Mean nearest-neighbour distance and shear modulus across crystals of space group Cm that contain phosphorus

This table holds mean nearest-neighbour distance and shear modulus for 13 crystals of space group Cm that contain phosphorus. The values come from PBE calculations in the unnamed code.

```
crystal       mean nearest-neighbour distance (Å)  shear modulus (GPa)
AlGa2B3P6                                    2.08                 75.4
Al2GaB3P6                                    2.09                 73.3
Ca2Be4As3P                                   2.41                 50.0
Ga5InP6                                      2.39                 46.3
Al3Ga2InP6                                   2.39                 45.0
Al2AsP                                       2.41                 43.3
Al2GaAs2P                                    2.42                 42.7
AlGaIn2P4                                    2.43                 38.9
Ga4In2As3P3                                  2.45                 38.0
AlGaIn2AsP3                                  2.45                 36.7
Al5Sb2As2P                                   2.49                 35.8
Ga2In3As2P3                                  2.48                 34.2
K4Na2Al2As3P                                 2.85                 14.8
```

Crystals with a larger mean nearest-neighbour distance mostly have a lower shear modulus. Ca2Be4As3P runs against this: its mean nearest-neighbour distance is larger than that of Al3Ga2InP6 (2.41 Å against 2.39 Å), but its shear modulus is higher (50.0 GPa against 45.0 GPa). Mean shear modulus: 36.9 GPa for the 8 crystals that contain arsenic, 55.8 GPa for the rest.